For 12 crystals that contain iron, volume per atom and density were computed with UPET at the PET-OMat-S level and are collected below. Mean atomic masses follow directly from the chemical formulae and were not computed.

<table>
<tr><th>crystal</th><th>structure</th><th>volume per atom (Å³)</th><th>mean atomic mass (u)</th><th>density (g/cm³)</th></tr>
<tr><td>Ba2TaFeO6</td><td>Fm-3m</td><td>13.79</td><td>61</td><td>7.317</td></tr>
<tr><td>LaFeO3</td><td>P-3m1</td><td>13.47</td><td>49</td><td>5.986</td></tr>
<tr><td>Ti4Fe3Co</td><td>Im-3m</td><td>12.96</td><td>52</td><td>6.692</td></tr>
<tr><td>NaNb2FeO6</td><td>P4/mmm</td><td>12.90</td><td>36</td><td>4.641</td></tr>
<tr><td>MnAl2Fe</td><td>P4/mmm</td><td>12.35</td><td>41</td><td>5.538</td></tr>
<tr><td>FeCu4</td><td>R-3m</td><td>11.77</td><td>62</td><td>8.745</td></tr>
<tr><td>FeCo</td><td>R-3m</td><td>11.32</td><td>57</td><td>8.421</td></tr>
<tr><td>LiFePd2O4</td><td>C2/m</td><td>11.28</td><td>42</td><td>6.248</td></tr>
<tr><td>Fe2CoNi3</td><td>C2</td><td>11.10</td><td>58</td><td>8.642</td></tr>
<tr><td>MnFe4Co2Ni3</td><td>P4mm</td><td>11.10</td><td>57</td><td>8.558</td></tr>
<tr><td>MnFeNi</td><td>P3m1</td><td>10.66</td><td>56</td><td>8.801</td></tr>
<tr><td>VFeO3</td><td>R3c</td><td>10.54</td><td>31</td><td>4.877</td></tr>
</table>

- Among all entries, MnFeNi has the highest density at 8.801 g/cm³, while NaNb2FeO6 has the lowest at 4.641 g/cm³.
- In general, density and mean atomic mass rise together in this set.
- Compared with Ba2TaFeO6, MnFeNi has a higher density (8.801 g/cm³ versus 7.317 g/cm³) and yet a lower mean atomic mass (56 u versus 61 u).
- The lower density of Ba2TaFeO6 compared with MnFeNi, despite heavier atoms, follows from the room its atoms occupy: the volume per atom is 13.79 Å³ against 10.66 Å³. Density is mean atomic mass divided by volume per atom.
- The 3 crystals that contain nickel have a mean density of 8.667 g/cm³, the others 6.496 g/cm³.